For 8 crystals that contain oxygen, the formation energy, effective hole mass and density were calculated with r2SCAN+D3(BJ), using GPAW. The results are collected in the table that follows. The column for mean atomic mass stands apart from the others, since it is obtained from the formula alone.

| crystal | formation energy (eV/atom) | mean atomic mass (u) | hole mass (mₑ) | density (g/cm³) |
|---|---|---|---|---|
| Hg2SO4 (P2/c) | -1.072 | 71 | 0.512 | 7.07 |
| Ge2CO2 (I-4m2) | -0.779 | 38 | 0.648 | 5.35 |
| Hg2TeO3 (Pma2) | -0.730 | 96 | 0.777 | 8.08 |
| SrCaO2 (P-6m2) | -3.009 | 40 | 0.873 | 4.36 |
| BaCaO2 (P-6m2) | -2.843 | 52 | 0.982 | 5.10 |
| SO2 (Aea2) | -1.064 | 21 | 1.884 | 2.06 |
| ZnSnO2 (P4mm) | -1.270 | 54 | 2.007 | 5.36 |
| TiSb2O6F2 (P-3m1) | -1.952 | 39 | 2.745 | 4.73 |

Read row by row, the table suggests that the mean atomic mass mostly follows the density upward. The trend fails for Ge2CO2 against SrCaO2: Ge2CO2 leads in density (5.35 g/cm³ against 4.36 g/cm³), but its mean atomic mass is lower (38 u against 40 u). The atoms of SrCaO2 are heavier than those of Ge2CO2, yet SrCaO2 is the less dense crystal. The reason is its larger volume per atom, 15.22 Å³ compared with 11.76 Å³. Among these crystals, Hg2TeO3 has the highest density, at 8.08 g/cm³, and SO2 the lowest, at 2.06 g/cm³.